For 14 films that contain fluorine, the band gap and surface energy were computed with PBEsol in GPAW 26.7.0, and the results appear in the table.

```
crystal          crystal structure    film  band gap (eV)  surface energy (J/m²)
LuF3(11-20)                  P-3m1   3.9 Å           6.55                  0.229
K2GeF6(10-10)                P-3m1  19.5 Å           5.97                  0.200
BaSrF4(100)                 P4/nmm   4.2 Å           5.88                  0.441
Cs2SnF6(11-20)               P-3m1   6.3 Å           5.50                  0.254
CsRbSnF6(11-20)               P3m1   6.2 Å           5.44                  0.249
Ca2PbF6(10-10)               P-3m1  13.7 Å           4.67                  0.590
KNaF2(11-20)                  R-3m   5.2 Å           4.58                  0.464
Na4H3F(110)                 P4/mmm   7.1 Å           3.47                  0.238
Al4N3F3(100)                    C2  12.2 Å           1.61                  1.864
CrF3(10-10)                   R-3c   4.3 Å           1.04                  0.550
ZnPbPF(100)                 P4/nmm   5.9 Å           0.76                  0.592
SrAgSF(100)                 P4/nmm   6.1 Å           0.66                  0.825
PdF2(001)                   rutile   5.2 Å           0.00                  0.591
MgCoF4(010)                   Cmmm   9.9 Å           0.00                  0.620
```

The surface energy and the band gap tended to move in opposite directions in this table. Not every pair followed this tendency. Al4N3F3(100) had the higher surface energy (1.864 J/m² against 0.591 J/m² for PdF2(001)), yet its band gap was larger: 1.61 eV against 0.00 eV. Ca2PbF6(10-10) and PdF2(001) matched closely in surface energy, with 0.590 J/m² and 0.591 J/m², while their band gaps of 4.67 eV and 0.00 eV were clearly apart. Among these crystals, Al4N3F3(100) had the highest surface energy, at 1.864 J/m², and K2GeF6(10-10) the lowest, at 0.200 J/m².